## Crystals of space group P-6m2: transverse speed of sound and lattice parameter a

We calculated the transverse speed of sound and lattice parameter a of 9 crystals of space group P-6m2 with PBE, using Quantum ESPRESSO 7.5, and list them in the table.

```
crystal    transverse speed of sound (km/s)  a (Å)
La2Se2S                               1.536   4.64
Y2Te2Se                               1.689   4.61
SiSn                                  2.876   4.28
SiGe                                  3.796   3.95
LiInO2                                3.027   3.73
AlGaIn2O6                             3.636   3.32
Ti2BrN                                3.894   3.11
SiC                                   7.256   3.09
TaNbN2                                4.462   2.97
```

The transverse speed of sound ranges from 1.536 km/s for La2Se2S up to 7.256 km/s for SiC. The lattice parameter a and the transverse speed of sound largely run against each other: a larger lattice parameter a usually comes with a lower transverse speed of sound. Not every pair fits, however. Compared with LiInO2, SiGe has the larger lattice parameter a, 3.95 Å against 3.73 Å, and still its transverse speed of sound of 3.796 km/s is higher than the 3.027 km/s of LiInO2. The mean transverse speed of sound is 4.643 km/s for the 3 crystals that contain silicon and 3.041 km/s for those that do not.